The table below lists the density, mean nearest-neighbour distance and band gap of 6 crystals of two elements, all calculated with PBE+D3(BJ)+SOC in SIESTA 5.4.2.

| crystal | density (g/cm³) | mean nearest-neighbour distance (Å) | band gap (eV) |
|---|---|---|---|
| BeSe (zinc blende) | 4.30 | 2.23 | 2.9 |
| CaF2 (fluorite) | 3.18 | 2.37 | 7.3 |
| BeTe (zinc blende) | 5.13 | 2.43 | 2.1 |
| BaF2 (fluorite) | 4.97 | 2.67 | 6.8 |
| MgI2 (CdI2 type) | 4.58 | 2.93 | 3.1 |
| CsI (rock salt) | 3.79 | 3.85 | 3.7 |

The mean nearest-neighbour distance ranges from 2.23 Å for BeSe to 3.85 Å for CsI. If the crystals are sorted by mean nearest-neighbour distance, their band gap shows no clear pattern.